Ionisation energy, energy above the bulk and band gap for a set of single layers that contain tellurium

The entries in the table are the ionisation energy, energy above the bulk and band gap of 16 single layers that contain tellurium, computed with PBE+D3(BJ) in GPAW 26.7.0.

```
crystal	ionisation energy (eV)	energy above the bulk (J/m²)	band gap (eV)
In6Te2Se3S	5.81	0.28	1.589
Bi2Sb4Te7Se2	4.98	0.44	0.627
In8Te2Se5S	5.82	0.30	1.517
BiSb7Te12	4.94	0.47	0.797
NaSbTeSe	4.66	0.54	0.451
Ga3TeSe2	5.63	0.30	1.796
BiSb5Te6Se3	4.95	0.44	0.682
Bi4TeSe5	5.85	0.41	0.929
As2Te3	4.70	0.57	0.651
Re3Te2Se2Br	5.76	0.41	0.731
In2Te5	4.96	0.39	1.067
MoTe4Br	5.12	0.41	1.028
Bi4Te3Se3	5.56	0.42	0.947
SbAsTe2S	4.83	0.45	0.839
Sb2Te2O	4.55	0.55	0.796
Bi4Te2Se3S	5.56	0.40	0.820
```

The highest ionisation energy in the table belongs to Bi4TeSe5 (5.85 eV), the lowest to Sb2Te2O (4.55 eV). As a rule, though not always, a crystal with a higher ionisation energy has a lower energy above the bulk. Bi4TeSe5 and Ga3TeSe2 go against this trend. Bi4TeSe5 has the higher ionisation energy of the two (5.85 eV against 5.63 eV), yet its energy above the bulk, 0.41 J/m², is higher than that of Ga3TeSe2, 0.30 J/m². Another case of this kind is Bi4Te3Se3 compared with In2Te5. Although the ionisation energy of Bi4Te3Se3 (5.56 eV) is higher than that of In2Te5 (4.96 eV), the energy above the bulk of Bi4Te3Se3 (0.42 J/m²) is higher than that of In2Te5 (0.39 J/m²). If we separate the 6 crystals that contain antimony from the others, their mean ionisation energy is 4.82 eV against 5.48 eV. In ionisation energy, In6Te2Se3S and Bi4TeSe5 hardly differ (5.81 eV against 5.85 eV). In energy above the bulk, however, they are well apart, at 0.28 J/m² and 0.41 J/m².